The table that follows reports the formation energy and net spin moment per atom of 12 crystals that contain cobalt, each calculated with vdW-DF-cx in SIESTA 5.4.2.

| crystal | formation energy (eV/atom) | net moment per atom (μB) |
|---|---|---|
| Co2Ag (CdI2 type) | 0.307 | 1.099 |
| In2Co3 (P-3m1) | 0.248 | 0.688 |
| CoNiRu (P3m1) | 0.155 | 0.000 |
| CoRh (R-3m) | 0.093 | 0.000 |
| Co7Pd (Fmmm) | 0.069 | 1.473 |
| Co7Rh (Fmmm) | 0.054 | 1.518 |
| CoAgPdSn (Pm) | 0.006 | 0.336 |
| Co3Ni (P4/mmm) | 0.006 | 1.356 |
| Mg2Co3O5 (I-4m2) | -1.567 | 0.749 |
| CrCoO3 (R3c) | -1.695 | 0.000 |
| CdCoF4 (Cmmm) | -1.985 | 0.500 |
| CaCoO2 (P4/mmm) | -2.175 | 0.457 |

Within this table, the formation energy and the net spin moment per atom show no clear relation to each other.